We calculated the effective electron mass, band gap and mean nearest-neighbour distance of 9 crystals that contain caesium with PBEsol+D3(BJ), using GPAW, and collected the results in the table below.

<table>
<tr><th>crystal</th><th>structure</th><th>electron mass (mₑ)</th><th>band gap (eV)</th><th>mean nearest-neighbour distance (Å)</th></tr>
<tr><td>Cs2BrCl</td><td>P4/mmm</td><td>0.509</td><td>4.73</td><td>3.53</td></tr>
<tr><td>Cs2BrCl</td><td>R-3m</td><td>0.370</td><td>4.65</td><td>3.43</td></tr>
<tr><td>CsBa2PI2</td><td>P-6m2</td><td>0.398</td><td>1.06</td><td>3.39</td></tr>
<tr><td>CsBa2PBr2</td><td>P-6m2</td><td>0.381</td><td>1.12</td><td>3.29</td></tr>
<tr><td>CsBa2PCl2</td><td>P-6m2</td><td>0.485</td><td>1.20</td><td>3.22</td></tr>
<tr><td>CsSnAs</td><td>P6_3mc</td><td>0.168</td><td>0.39</td><td>2.95</td></tr>
<tr><td>Cs2AgSbCl6</td><td>Fm-3m</td><td>0.350</td><td>1.02</td><td>2.82</td></tr>
<tr><td>CsKNaAlH6</td><td>F-43m</td><td>0.383</td><td>2.31</td><td>2.05</td></tr>
<tr><td>CsRbNa2Be2F8</td><td>P3</td><td>0.577</td><td>6.35</td><td>1.84</td></tr>
</table>

Of all entries, CsRbNa2Be2F8 has the largest effective electron mass (0.577 mₑ) and CsSnAs the smallest effective electron mass (0.168 mₑ). Ordering the crystals by rising effective electron mass puts them roughly in order of rising band gap too. Compare CsBa2PI2 and Cs2BrCl (R-3m). The effective electron mass is 0.398 mₑ for CsBa2PI2 and 0.370 mₑ for Cs2BrCl (R-3m), so CsBa2PI2 has the larger effective electron mass. Still, its band gap of 1.06 eV is smaller than the 4.65 eV of Cs2BrCl (R-3m).